# Computed net spin moment per atom, Fermi velocity and degree of spin polarisation near the Fermi level of selected crystals that contain iron

The net spin moment per atom, Fermi velocity and degree of spin polarisation near the Fermi level of 9 crystals that contain iron were obtained from r2SCAN calculations performed with the unnamed code and are collected in the table.

```
crystal             net moment per atom (μB)  mean Fermi velocity (×10⁵ m/s)  degree of spin polarisation (%)
FeCu3 (Cu3Au type)                     0.760                           2.172                               74
InFeAgPd (F-43m)                       0.848                           5.241                               42
FePbO2 (P4/mmm)                        0.973                           1.347                               92
SrFeO2 (P4/mmm)                        1.000                           1.427                              100
ZnFeO2 (P4/mmm)                        1.008                           2.130                               98
FeMo (CsCl type)                       1.072                           4.241                               15
FePd3 (Cu3Au type)                     1.115                           4.137                               45
FeCo3 (Cu3Au type)                     2.040                           5.060                               55
Mn3Fe (Cu3Au type)                     3.510                           3.738                               55
```

The Fermi velocity and the degree of spin polarisation near the Fermi level are found to change in opposite directions in most cases. A departure from this tendency is seen for FeCo3 and FePd3. Although the Fermi velocity of FeCo3 (5.060 ×10⁵ m/s) is higher than that of FePd3 (4.137 ×10⁵ m/s), its degree of spin polarisation near the Fermi level is higher, at 55 % against 45 %. When the crystals are divided according to whether they contain oxygen, mean Fermi velocities of 1.635 ×10⁵ m/s (for the 3 that do) and 4.098 ×10⁵ m/s (for the others) are found. The highest Fermi velocity in the table is found for InFeAgPd (5.241 ×10⁵ m/s), and the lowest for FePbO2 (1.347 ×10⁵ m/s).